The linear thermal expansion coefficient at 300 K, Young's modulus and effective hole mass of crystals of space group Pm-3m

The following table contains the linear thermal expansion coefficient at 300 K, Young's modulus and effective hole mass of 8 crystals of space group Pm-3m. None of the values are measured. They were obtained from calculations with PBEsol in VASP 6.6.1.

```json
[
  {"crystal": "CsRb3I4", "linear thermal expansion at 300 K (×10⁻⁶/K)": 41.0, "Young's modulus (GPa)": 12.92, "hole mass (mₑ)": 1.0},
  {"crystal": "Rb3KI4", "linear thermal expansion at 300 K (×10⁻⁶/K)": 41.6, "Young's modulus (GPa)": 14.06, "hole mass (mₑ)": 1.0},
  {"crystal": "K4HCl3", "linear thermal expansion at 300 K (×10⁻⁶/K)": 44.9, "Young's modulus (GPa)": 25.47, "hole mass (mₑ)": 4.2},
  {"crystal": "Cs4HF3", "linear thermal expansion at 300 K (×10⁻⁶/K)": 38.4, "Young's modulus (GPa)": 26.53, "hole mass (mₑ)": 0.5},
  {"crystal": "Ba4Se3S", "linear thermal expansion at 300 K (×10⁻⁶/K)": 14.1, "Young's modulus (GPa)": 59.51, "hole mass (mₑ)": 0.5},
  {"crystal": "Ca3PbTe4", "linear thermal expansion at 300 K (×10⁻⁶/K)": 17.1, "Young's modulus (GPa)": 60.17, "hole mass (mₑ)": 0.1},
  {"crystal": "Sr4Se3S", "linear thermal expansion at 300 K (×10⁻⁶/K)": 14.5, "Young's modulus (GPa)": 75.16, "hole mass (mₑ)": 0.4},
  {"crystal": "Ca4Se3S", "linear thermal expansion at 300 K (×10⁻⁶/K)": 14.7, "Young's modulus (GPa)": 88.79, "hole mass (mₑ)": 0.4}
]
```

As a rule, though not without exceptions, the crystals whose Young's modulus is higher are those whose effective hole mass is smaller. Not every pair follows this rule. With 25.47 GPa against 12.92 GPa, K4HCl3 has a higher Young's modulus than CsRb3I4, but its effective hole mass is larger: 4.2 mₑ compared with 1.0 mₑ. The effective hole mass ranges from 0.1 mₑ for Ca3PbTe4 to 4.2 mₑ for K4HCl3.